**Sheets that contain hydrogen: minimum direct gap, energy above the bulk and ionisation energy**

For 12 sheets that contain hydrogen, the table gives the minimum direct gap, energy above the bulk and ionisation energy calculated with r2SCAN+D3(BJ) in VASP.

| crystal | form | minimum direct gap (eV) | energy above the bulk (J/m²) | ionisation energy (eV) |
|---|---|---|---|---|
| LiHO | 2 layers | 4.646 | 0.464 | 5.3 |
| ScHO2 | 2 layers | 4.908 | 0.932 | 5.6 |
| CaH2O2 | 2 layers | 4.471 | 0.526 | 5.1 |
| MgH2O2 | 2 layers | 4.089 | 0.670 | 4.7 |
| ZnCdH4O4 | 2 layers | 2.762 | 0.621 | 4.3 |
| SiH | 3 layers | 2.487 | 0.175 | 5.3 |
| MgCdH4O4 | 2 layers | 3.179 | 0.630 | 4.3 |
| MgAl2H8 | 2 layers | 5.608 | 0.405 | 8.1 |
| CdH2O2 | 4 layers | 2.453 | 0.615 | 4.5 |
| SnH4N2F2 | 2 layers | 4.110 | 0.537 | 6.2 |
| AlHO2 | single layer | 5.004 | 1.072 | 5.9 |
| Mg2H2O3 | single layer | 3.394 | 0.595 | 4.0 |

The highest energy above the bulk in the table belongs to AlHO2 (1.072 J/m²), the lowest to SiH (0.175 J/m²). Across the table, knowing the ionisation energy of a crystal says little about its energy above the bulk. The 9 crystals that contain oxygen have a mean energy above the bulk of 0.681 J/m², the others one of 0.372 J/m².